## Calculated formation energy, density, band gap and mean nearest-neighbour distance of crystals that contain carbon

For 8 crystals that contain carbon, the formation energy, density, band gap and mean nearest-neighbour distance given below were obtained from r2SCAN+D3(BJ) calculations performed with the unnamed code.

```
crystal               formation energy (eV/atom)  density (g/cm³)  band gap (eV)  mean nearest-neighbour distance (Å)
NiH12C12N2Cl4 (P-1)                       -0.249              1.9          0.750                                 1.28
H2C9S2N2Cl2 (P-1)                          0.026              2.0          1.293                                 1.37
H4SeC9N2 (C2/m)                            0.124              2.2          0.000                                 1.26
SiH9C3Cl (P2_1/m)                         -0.390              1.2          6.473                                 1.22
H8C16S3 (P2_12_12_1)                       0.017              1.6          2.957                                 1.24
H8C13S (P2/c)                             -0.022              1.5          2.603                                 1.18
PdH12C12N2Cl4 (P-1)                       -0.244              2.0          1.387                                 1.30
PtH12C12N2Cl4 (P-1)                       -0.234              2.4          1.102                                 1.29
```

The data indicate an inverse tendency: where the band gap is larger, the density is mostly lower. Not all crystals follow this pattern. The band gap is larger for H2C9S2N2Cl2 (1.293 eV) than for NiH12C12N2Cl4 (0.750 eV), whereas the density of H2C9S2N2Cl2 (2.0 g/cm³) is higher than that of NiH12C12N2Cl4 (1.9 g/cm³). Down the group, the band gap does not change monotonically: NiH12C12N2Cl4 0.750 eV, PdH12C12N2Cl4 1.387 eV, PtH12C12N2Cl4 1.102 eV.